**Maximum zone-centre phonon frequency without LO shift and mean nearest-neighbour distance for a set of crystals of two elements**

The table lists the maximum zone-centre phonon frequency without LO shift and mean nearest-neighbour distance of 9 crystals of two elements, calculated with PET-OMat-S in UPET. The calculations do not provide the mean atomic mass. It is obtained from the formula of each crystal.

| crystal | max. phonon at Γ, no LO shift (cm⁻¹) | mean atomic mass (u) | mean nearest-neighbour distance (Å) |
|---|---|---|---|
| CaSi2 (R-3m) | 410.2 | 32 | 2.65 |
| Al5Mo3 (P4/mmm) | 365.1 | 53 | 2.70 |
| Cu2Te (antifluorite) | 108.8 | 85 | 2.66 |
| CoCu (Pmmn) | 265.7 | 61 | 2.46 |
| WO3 (P4/ncc) | 1012.1 | 58 | 1.92 |
| LuMg (CsCl type) | 215.3 | 100 | 3.23 |
| TiV2 (cubic Laves) | 304.5 | 50 | 2.66 |
| Ge3Sn (P2/m) | 263.2 | 84 | 2.54 |
| Cu3Pt2 (P6_3/mmc) | 204.7 | 116 | 2.51 |

The mean atomic mass mostly decreases as the maximum zone-centre phonon frequency without LO shift increases, so a higher maximum zone-centre phonon frequency without LO shift usually means a lower mean atomic mass. A departure from this pattern appears for WO3 and TiV2. The maximum zone-centre phonon frequency without LO shift is higher for WO3 (1012.1 cm⁻¹) than for TiV2 (304.5 cm⁻¹), yet the mean atomic mass is higher for WO3 (58 u) than for TiV2 (50 u). Averaged over the 3 crystals that contain copper, the maximum zone-centre phonon frequency without LO shift is 193.1 cm⁻¹, against 428.4 cm⁻¹ for the rest.